Density of states near the Fermi level and defect formation energy of point defects in crystals that contain titanium

The values in this table are calculated density of states near the Fermi level and defect formation energy for 14 point defects in crystals that contain titanium, obtained with PBEsol as implemented in GPAW.

| crystal | crystal structure | defect | DOS within 0.4 eV of the Fermi level (states/eV per atom) | defect formation energy (eV) |
|---|---|---|---|---|
| Ti4Si7Ge | C2 | Ge-on-Ti antisite (site 1 of 3), cell of 24 atoms | 0.4 | 4.327 |
| HfTi3Si4 | Pm | Ti vacancy (site 3 of 3), cell of 31 atoms | 0.4 | 3.441 |
| Ti2AlMo | Heusler | Al vacancy, cell of 31 atoms | 0.8 | 2.969 |
| HfTiCN | R3m | N vacancy, cell of 27 atoms | 0.3 | 2.885 |
| TiNb2Al9 | C2/m | Al vacancy (site 2 of 5), cell of 35 atoms | 0.4 | 2.875 |
| Ti2NbAl5 | Pmm2 | Ti vacancy (next to 10 Al and 2 Ti), cell of 31 atoms | 0.6 | 1.998 |
| TiVRuC | P-3m1 | C vacancy (next to 6 V), cell of 31 atoms | 0.8 | 1.912 |
| Ti2CoNi3Si6 | Amm2 | Ni-on-Si antisite (next to 2 Co, 2 Ni, 4 Si and 2 Ti), cell of 24 atoms | 0.5 | 1.360 |
| TiCo2 | cubic Laves | Ti-on-Co antisite, cell of 24 atoms | 1.3 | 1.283 |
| Ti2ReB2 | P4/mbm | Re-on-Ti antisite, cell of 30 atoms | 0.3 | 0.721 |
| TiNbAl6 | C2/m | H interstitial, cell of 25 atoms | 0.3 | 0.203 |
| TiTaAl6 | P-6m2 | Ta-on-Al antisite (site 1 of 2), cell of 24 atoms | 0.6 | 0.120 |
| TiTaSi2 | R-3m | O interstitial, cell of 29 atoms | 0.5 | -0.227 |
| Ti2TaNbRu4 | R-3m | Ti-on-Nb antisite, cell of 32 atoms | 1.0 | -1.256 |

The defect formation energy is highest for the Ge-on-Ti antisite in Ti4Si7Ge (4.327 eV) and lowest for the Ti-on-Nb antisite in Ti2TaNbRu4 (-1.256 eV). Here the defect formation energy shows no consistent relation to the density of states near the Fermi level. Each defect is neutral, and its energy assumes that atoms are exchanged with the pure elements.